## Crystals that contain hafnium compared by elastic constant C12 and formation energy

For 16 crystals that contain hafnium we calculated the elastic constant C12 and formation energy with MACE-MPA-0, using MACE. The results are collected in the table below.

```
crystal	structure	C12 (GPa)	formation energy (eV/atom)
Lu2Hf2O7	Fd-3m	111	-3.728
HfMnB	P-62m	159	-0.606
ZrHf2WN4	P3m1	170	-1.353
Zr2HfTaN4	P4mm	264	-1.555
HfSi2SnO8	I-4m2	69	-2.790
HfMoSi4	P4/mmm	136	-0.455
HfGeO4	I4_1/amd	81	-2.761
HfMoP2	P-3m1	116	-0.831
Mg3Hf4SnO12	Im-3	105	-3.114
HfCoB	P-62m	127	-0.670
HfSi4Ge2C3	P3m1	123	-0.035
HfNbVN3	I4mm	250	-1.286
HfCo6Si6	P6/mmm	124	-0.561
HfTi2MoN4	P4/mmm	243	-1.411
ZrHfTiS6	P3m1	55	-1.209
HfTaNb2C4	P4/mmm	157	-0.713
```

The highest elastic constant C12 in the table belongs to Zr2HfTaN4, and the lowest elastic constant C12 belongs to ZrHfTiS6. The formation energy and the elastic constant C12 of these crystals do not follow each other in any clear way. Splitting the table by whether the crystals contain nitrogen gives a mean elastic constant C12 of 232 GPa for those 4 crystals and 114 GPa for the rest.

Keep in mind that these calculations say nothing about whether every crystal listed can actually be made. Some are known only on paper.